For each of 9 films with (100) faces, the file records the mean nearest-neighbour distance and surface energy as calculated with PBEsol using VASP 6.6.1.

```
crystal      crystal structure    film  mean nearest-neighbour distance (Å)  surface energy (J/m²)
ZnSiO3(100)               C2/m  17.6 Å                                1.800                   1.71
Ta2O5(100)                Pmmn   3.8 Å                                1.884                   0.63
NiAs2(100)                Pnnm   7.0 Å                                2.276                   1.48
NbP2(100)                 C2/m   7.7 Å                                2.382                   2.41
Ni3Ru(100)                Pmmn   6.2 Å                                2.455                   2.37
CaSi(100)                 Cmcm   9.0 Å                                2.715                   1.11
TiAg(100)               P4/nmm   7.2 Å                                2.738                   1.84
Au3Pd2(100)               C2/m   8.1 Å                                2.741                   1.57
LaTe2(100)                Pma2  20.3 Å                                3.159                   0.68
```

The highest surface energy in the table belongs to NbP2(100) (2.41 J/m²), and the lowest to Ta2O5(100) (0.63 J/m²). The mean nearest-neighbour distance of a crystal here gives little indication of its surface energy. Although their mean nearest-neighbour distance is almost identical, 2.715 Å for CaSi(100) and 2.738 Å for TiAg(100), the two differ markedly in surface energy: 1.11 J/m² against 1.84 J/m².